Distance to the site's neighbours and density of states near the Fermi level of point defects in crystals that contain tin

For 11 point defects in crystals that contain tin, the distance to the site's neighbours and density of states near the Fermi level given here were calculated with LDA, using SIESTA.

| crystal | crystal structure | defect | mean distance to neighbours (Å) | DOS within 0.4 eV of the Fermi level (states/eV per atom) |
|---|---|---|---|---|
| Ag2AuSn | P3m1 | 25% Cd | 3.053 | 0.312 |
| Mg6SnAs | Amm2 | 8.33% Ag | 3.039 | 0.347 |
| ZrSnSe2S2 | P2/m | 12.5% Cl, +3% biaxial strain in the (100) plane | 2.795 | 0.233 |
| TiSnSe4 | – | 16.7% In, sheet | 2.734 | 0.329 |
| Si5Ge4Sn | R3m | 25% Sb | 2.612 | 0.348 |
| SiSn | R-3m | 25% Al | 2.586 | 0.239 |
| SnO | P4/nmm | 5% Tl | 2.499 | 0.088 |
| Si3Sn | C2/m | 25% Ga | 2.468 | 0.115 |
| Ge3Sn | R3m | 4.76% P | 2.465 | 0.158 |
| CdSn5O6 | Pmm2 | F-doped, cell of 24 atoms | 2.369 | 0.132 |
| SnC | P3m1 | 8.33% N | 1.531 | 0.122 |

Crystals with a larger distance to the site's neighbours mostly also have a higher density of states near the Fermi level. For Ag2AuSn with 25% Cd (distance to the site's neighbours 3.053 Å, density of states near the Fermi level 0.312 states/eV per atom) and Si5Ge4Sn with 25% Sb (distance to the site's neighbours 2.612 Å, density of states near the Fermi level 0.348 states/eV per atom), the tendency fails: the larger distance to the site's neighbours belongs to Ag2AuSn with 25% Cd, yet its density of states near the Fermi level is lower. Of all entries, SnO with 5% Tl has the lowest density of states near the Fermi level at 0.088 states/eV per atom, and Si5Ge4Sn with 25% Sb the highest at 0.348 states/eV per atom.